The elastic constant C12, density and minimum optical phonon frequency shown here were calculated for 19 crystals of three elements with the unnamed plane-wave code at the PBEsol level.

```
crystal                C12 (GPa)  density (g/cm³)  min. optical phonon at Γ (cm⁻¹)
NbCu2Ir (P4/mmm)           232.5            12.48                            126.2
GaRu3Ge2 (P6/mmm)          195.6             8.76                           -117.3
Ti3Co4Rh (R-3m)            189.3             8.15                            121.4
TaNb2W5 (I4/mmm)           182.9            16.41                            142.0
TiTaCu2 (Heusler)          170.1            10.35                            126.8
GaInO3 (R3c)               158.8             7.00                            133.2
ThMn2Ge2 (I4/mmm)          151.1             9.55                            114.2
TiWC (I-4m2)               134.3            10.68                            120.5
Mo2SiP (P-6m2)             125.3             7.27                            203.4
CuAgPt (half-Heusler)      125.3            12.53                            142.4
TiAlCu (I4mm)              104.8             5.44                            187.4
MgZn2Cu (P4/mmm)            78.0             6.23                            129.3
MgHg4S5 (I-4m2)             38.9             6.62                             23.9
NaSnP (P4/nmm)              32.6             3.64                             50.5
LiLaGe (P6_3mc)             32.3             5.33                             75.9
LiAlS2 (I-42d)              31.0             2.08                            126.2
La6MgAl (P4/mmm)            28.3             6.05                             26.7
LiPbAs (P4_2/mmc)           24.6             5.88                           -137.9
RbInS2 (I4/mcm)              9.3             4.12                             62.9
```

In general, the elastic constant C12 increases with the density, though not in every case. The trend does not always hold. CuAgPt has a higher density than Ti3Co4Rh (12.53 g/cm³ against 8.15 g/cm³), yet its elastic constant C12 is lower: 125.3 GPa compared with 189.3 GPa. LiPbAs and NaSnP also run against the trend. The density of LiPbAs is higher (5.88 g/cm³ against 3.64 g/cm³), but the elastic constant C12 of LiPbAs, 24.6 GPa, is lower than the 32.6 GPa found for NaSnP. No crystal in the table exceeds the elastic constant C12 of NbCu2Ir, 232.5 GPa, and none falls below that of RbInS2, 9.3 GPa. In the table, a negative phonon frequency stands for an imaginary one. Such a mode shows that the structure is unstable as given.